A table of crystals of space group P-6m2 with their densities of states near the Fermi level

Let us work through a set of 15 crystals of space group P-6m2. Their densities of states near the Fermi level were calculated with VASP at the LDA level and are listed below. The atomic positions and cell shapes were taken from a relaxation with PBEsol. The mean atomic mass needs no calculation of the electronic structure. The formula is enough to give it.

```
crystal       DOS within 0.2 eV of the Fermi level (states/eV per atom)  mean atomic mass (u)
Sc2TiAgN4                                                          0.21                    38
Sc2AgSnN4                                                          0.29                    47
Ge3C                                                               0.24                    57
Ru2CO                                                              0.90                    58
TiCo4Ge                                                            1.04                    59
Ni3Ge2                                                             0.46                    64
ZrHfC2                                                             0.14                    73
TaNbCN                                                             0.49                    75
Ba2Hf2P3F3                                                         0.29                    78
Ba2Hf2P3Cl3                                                        0.28                    83
Ba2Hf2P3Br3                                                        0.25                    96
Y2In3Ag3                                                           0.53                   106
Ba2Hf2P3I3                                                         0.24                   111
In2Ag3Au3                                                          0.35                   143
Ba2Hf2Bi3Br3                                                       0.40                   150
```

Comparing density of states near the Fermi level with mean atomic mass, we find no clear relation between the two in this table. Reading down the density of states near the Fermi level column, TiCo4Ge has the highest value at 1.04 states/eV per atom, and ZrHfC2 has the lowest at 0.14 states/eV per atom. The mean density of states near the Fermi level is 0.27 states/eV per atom for the 6 crystals that contain hafnium and 0.50 states/eV per atom for those that do not. In the sequence Ba2Hf2P3F3 0.29 states/eV per atom, Ba2Hf2P3Cl3 0.28 states/eV per atom, Ba2Hf2P3Br3 0.25 states/eV per atom, Ba2Hf2P3I3 0.24 states/eV per atom, only one element is replaced by the next one down its group, and each step lowers the density of states near the Fermi level.